For each of 10 crystals that contain oxygen, mean nearest-neighbour distance, density and band gap are given. These were obtained with PBEsol, run in the unnamed code.

| crystal | mean nearest-neighbour distance (Å) | density (g/cm³) | band gap (eV) |
|---|---|---|---|
| SiCO4 (P-3m1) | 1.456 | 2.1 | 2.05 |
| Na2SeO4 (Fddd) | 1.851 | 3.2 | 3.54 |
| MgSc2NbO6 (R32) | 1.941 | 4.3 | 0.00 |
| CaZnCd2O4 (P3m1) | 2.104 | 5.4 | 0.56 |
| TaNb5O15 (P1) | 1.920 | 5.5 | 2.69 |
| Mg3ZrHf2O9 (P4/mmm) | 2.192 | 5.5 | 0.75 |
| BaCaScTaO6 (F-43m) | 2.164 | 6.3 | 3.13 |
| Ca2PtO4 (Pbam) | 2.112 | 6.5 | 0.99 |
| HfSn3O8 (C222) | 2.056 | 6.6 | 2.43 |
| Lu2Ge2O5 (P-3m1) | 2.252 | 7.2 | 0.53 |

A tendency is seen: as the density rises, the mean nearest-neighbour distance mostly rises with it. Against this trend, the mean nearest-neighbour distance of HfSn3O8 (2.056 Å) is smaller than that of Mg3ZrHf2O9 (2.192 Å), even though the density of HfSn3O8 (6.6 g/cm³) is higher than that of Mg3ZrHf2O9 (5.5 g/cm³). At 2.252 Å, the mean nearest-neighbour distance of Lu2Ge2O5 is the largest in the table. The smallest is that of SiCO4, at 1.456 Å.